Crystals with the cubic perovskite structure: lattice parameter a, formation energy, minimum direct gap and density

None of the values below were measured. The lattice parameter a, formation energy, minimum direct gap and density of these 6 crystals with the cubic perovskite structure were calculated with WC in ABINIT.

```
crystal	a (Å)	formation energy (eV/atom)	minimum direct gap (eV)	density (g/cm³)
KMgF3	3.998	-3.29	7.4	3.1
RbMgF3	4.069	-3.26	7.3	4.1
CsMgF3	4.188	-3.20	6.9	4.8
MgAgF3	3.918	-2.43	2.5	5.2
TiSnO3	3.900	-2.29	1.1	6.0
AlBiO3	3.756	-2.11	1.9	8.9
```

CsMgF3 tops the list for lattice parameter a with 4.188 Å, while AlBiO3 comes last with 3.756 Å. By and large, the higher the density, the smaller the lattice parameter a. Not every pair fits. With a density of 4.8 g/cm³, CsMgF3 is ahead of KMgF3 at 3.1 g/cm³, but its lattice parameter a of 4.188 Å is larger than the 3.998 Å of KMgF3. Along KMgF3 3.998 Å, RbMgF3 4.069 Å, CsMgF3 4.188 Å, with a single element moving down its group, the lattice parameter a goes up without a break.